## Films with (010) faces: work function and mean nearest-neighbour distance

The table below has 7 films with (010) faces in it. The columns are work function and mean nearest-neighbour distance. None of it is measured. It all comes from PBE runs in the unnamed plane-wave code.

| crystal | crystal structure | film | work function (eV) | mean nearest-neighbour distance (Å) |
|---|---|---|---|---|
| W3Mo(010) | Cmmm | 6.7 Å | 4.79 | 2.688 |
| Nb2VSn(010) | Ama2 | 3.7 Å | 4.60 | 2.561 |
| NiPdSi2(010) | P2_1/m | 3.4 Å | 4.59 | 2.226 |
| TiNbGe4(010) | Amm2 | 3.7 Å | 4.51 | 2.620 |
| Al2NiCu(010) | Cm | 7.3 Å | 4.23 | 2.441 |
| TaNb2CN2(010) | Imm2 | 6.6 Å | 3.16 | 2.143 |
| KEuAl2Au2(010) | Cm | 7.3 Å | 2.85 | 2.802 |

What about the work function and the mean nearest-neighbour distance? In this table I don't see a clear link between them.